**Results for films with (11-20) faces that contain nitrogen: mean nearest-neighbour distance, work function and density of states near the Fermi level**

This table collects our r2SCAN results for the mean nearest-neighbour distance, work function and density of states near the Fermi level of 9 films with (11-20) faces that contain nitrogen. We run all calculations in VASP.

| crystal | crystal structure | film | mean nearest-neighbour distance (Å) | work function (eV) | DOS within 0.2 eV of the Fermi level (states/eV per atom) |
|---|---|---|---|---|---|
| Zr2CN(11-20) | R-3m | 9.8 Å | 2.2260 | 2.96 | 0.4 |
| Zr2Ti2C3N(11-20) | R-3m | 7.9 Å | 2.1356 | 3.48 | 0.3 |
| TaNbCN(11-20) | P3m1 | 7.4 Å | 2.1305 | 4.34 | 0.6 |
| TaWN2(11-20) | P-6m2 | 8.7 Å | 2.1199 | 4.63 | 0.3 |
| TaNbN2(11-20) | P-6m2 | 5.9 Å | 2.1066 | 4.33 | 0.6 |
| TaMoCN(11-20) | P-6m2 | 4.4 Å | 2.0696 | 4.02 | 0.6 |
| TiTaCN(11-20) | R3m | 6.1 Å | 2.0522 | 3.76 | 0.4 |
| ScTaN2(11-20) | P6_3/mmc | 4.6 Å | 2.0211 | 3.51 | 0.4 |
| NbAlN2(11-20) | R-3m | 8.7 Å | 1.9915 | 3.36 | 0.2 |

We find no clear link between density of states near the Fermi level and mean nearest-neighbour distance here. The mean nearest-neighbour distance ranges from 1.9915 Å for NbAlN2(11-20) to 2.2260 Å for Zr2CN(11-20).